Calculated density and mean nearest-neighbour distance of crystals of two elements

For 8 crystals of two elements, we calculated the density and mean nearest-neighbour distance with SevenNet-l3i5+D3(BJ) in SevenNet, and the results are collected in the table below. The mean atomic mass is not a calculated quantity but follows directly from the chemical formula.

\begin{tabular}{lrrrr}
\hline
crystal & structure & density (g/cm³) & mean atomic mass (u) & mean nearest-neighbour distance (Å) \\
\hline
Sb2Se3 & Pnma & 6.041 & 96.1 & 2.70 \\
MgTe & NiAs type & 4.955 & 76.0 & 2.94 \\
PBr3 & P6\_3 & 3.335 & 67.7 & 2.25 \\
CdO & zinc blende & 6.354 & 64.2 & 2.22 \\
Ta2O5 & Pmmn & 7.477 & 63.1 & 1.93 \\
GeN2 & Pa-3 & 6.351 & 33.5 & 1.61 \\
TiO2 & rutile & 4.204 & 26.6 & 1.96 \\
H2O & Cmc2\_1 & 1.034 & 6.0 & 1.01 \\
\hline
\end{tabular}

The mean nearest-neighbour distance ranges from 1.01 Å for H2O to 2.94 Å for MgTe. Crystals with a larger mean nearest-neighbour distance tend to have a higher mean atomic mass as well. For MgTe and Sb2Se3, the trend does not hold: the mean nearest-neighbour distance is 2.94 Å for MgTe and 2.70 Å for Sb2Se3, whereas the mean atomic mass is 76.0 u and 96.1 u, respectively, so the mean atomic mass of MgTe is lower. Although their mean nearest-neighbour distances are almost equal, 1.93 Å for Ta2O5 and 1.96 Å for TiO2, the mean atomic masses differ markedly: 63.1 u against 26.6 u.